For 12 crystals of space group Pm-3m that contain oxygen, the table gives the lattice parameter a and formation energy. The calculations used PBE as implemented in the unnamed code. The mean atomic mass is not a calculated result. It follows from the formula.

```
crystal,a (Å),formation energy (eV/atom),mean atomic mass (u)
SnPb3O,5.09,-0.289,151.26
Mg3SnO,4.39,-1.026,41.52
SrCd3O4,4.88,-1.412,61.11
Eu3CdO4,5.04,-2.359,79.04
BaEu3O4,5.21,-2.648,82.15
SrCo3O4,4.55,-0.755,41.05
Ca3SnO,4.84,-1.624,50.99
Ba3EuO4,5.47,-2.522,78.49
Zn3CdO4,4.47,-1.118,46.57
Mg3ZnO4,4.28,-2.335,25.29
SrEu3O4,5.10,-2.760,75.94
ZnCd3O4,4.68,-1.007,58.33
```

Of all entries, Ba3EuO4 has the largest lattice parameter a (5.47 Å). Mg3ZnO4 has the smallest (4.28 Å). In general, a higher mean atomic mass goes with a larger lattice parameter a, with some exceptions.

An exception is SnPb3O. Its mean atomic mass is higher than that of Ba3EuO4 (151.26 u against 78.49 u), but its lattice parameter a is smaller: 5.09 Å against 5.47 Å. Averaged over the 4 crystals that contain europium, the lattice parameter a is 5.21 Å. The other crystals average 4.65 Å.